r2SCAN calculations in VASP gave the shear modulus, volume per atom, longitudinal speed of sound and bulk modulus listed here for 7 crystals that contain sulfur.

```
crystal           shear modulus (GPa)  volume per atom (Å³)  longitudinal speed of sound (km/s)  bulk modulus (GPa)
MgS (R3m)                       21.28                 22.58                                 6.6                  61
Mg2SeS (P-4m2)                  19.56                 24.32                                 5.5                  55
Be3HgSeS3 (P3m1)                41.64                 17.56                                 5.3                  79
IrSbS (P2_13)                   97.29                 18.68                                 5.2                 152
AlGaAg2S4 (I-4)                 20.56                 21.32                                 4.8                  70
Mg2HgSeS2 (P3m1)                17.59                 24.84                                 4.3                  56
Ge3TeSeS (P3m1)                 22.50                 24.09                                 3.5                  34
```

Of all entries, Mg2HgSeS2 has the largest volume per atom (24.84 Å³) and Be3HgSeS3 the smallest volume per atom (17.56 Å³). A larger volume per atom tends to go with a lower bulk modulus.

Mg2HgSeS2 and Ge3TeSeS are an exception. With 24.84 Å³ against 24.09 Å³, Mg2HgSeS2 has the larger volume per atom, yet its bulk modulus of 56 GPa is higher than the 34 GPa of Ge3TeSeS. Mean volume per atom: 23.91 Å³ for the 3 crystals that contain magnesium, 20.41 Å³ for the others.